Listed below are 7 point defects in crystals that contain silicon together with their maximum atomic spin moment and substitution energy. All values were obtained from LDA calculations performed in Quantum ESPRESSO.

```json
[
  {"crystal": "MgSiO3", "crystal structure": "C2/m", "defect": "N-doped, cell of 30 atoms", "max. spin moment of an atom (μB)": 0.48, "substitution energy (eV)": 5.886},
  {"crystal": "Mg2SiGeN4", "crystal structure": "Pc", "defect": "C-doped, cell of 32 atoms", "max. spin moment of an atom (μB)": 0.34, "substitution energy (eV)": 4.636},
  {"crystal": "SiO2", "crystal structure": "P4_12_12", "defect": "B-doped, cell of 24 atoms", "max. spin moment of an atom (μB)": 0.15, "substitution energy (eV)": 4.154},
  {"crystal": "Si2N2O", "crystal structure": "Cmc2_1", "defect": "F-doped, cell of 30 atoms", "max. spin moment of an atom (μB)": 0.06, "substitution energy (eV)": 4.025},
  {"crystal": "Si2GeO6", "crystal structure": "C2", "defect": "In-doped, cell of 36 atoms", "max. spin moment of an atom (μB)": 0.11, "substitution energy (eV)": 3.761},
  {"crystal": "Si3Ge3N8", "crystal structure": "Pm", "defect": "C-doped, cell of 28 atoms", "max. spin moment of an atom (μB)": 0.38, "substitution energy (eV)": 3.628},
  {"crystal": "Fe2SiO4", "crystal structure": "spinel", "defect": "Al-doped, cell of 28 atoms", "max. spin moment of an atom (μB)": 3.40, "substitution energy (eV)": -0.291}
]
```

Within the table, the substitution energy is highest for N-doped MgSiO3, at 5.886 eV, and lowest for Al-doped Fe2SiO4, at -0.291 eV. In this table, the substitution energy and the maximum atomic spin moment show no clear relation.